# Table of density and Drude plasma energy for crystals of two elements

The density and Drude plasma energy shown here for 13 crystals of two elements come from PBE calculations run in VASP 6.6.1.

```
crystal,density (g/cm³),Drude plasma energy (eV)
TaC2 (P6/mmm),12.295,9.8
AlAg3 (Cu3Au type),8.493,8.3
IrRu (P-3m1),17.204,7.7
AlCu (CsCl type),5.598,7.7
CuPt (P4/nmm),15.524,6.4
CaAg (CsCl type),4.762,6.3
LiPd (WC type),6.683,6.0
TiRh3 (Cu3Au type),10.396,6.0
NiRh (P4/nmm),10.674,5.8
CoIr (C2/m),16.280,5.5
ScCu (CsCl type),5.191,5.1
HfOs (CsCl type),17.762,4.2
PtTe2 (CdI2 type),9.629,4.0
```

TaC2 comes out on top for Drude plasma energy with 9.8 eV, while PtTe2 sits at the bottom with 4.0 eV. Sorting by density doesn't bring the Drude plasma energy into any clear order here.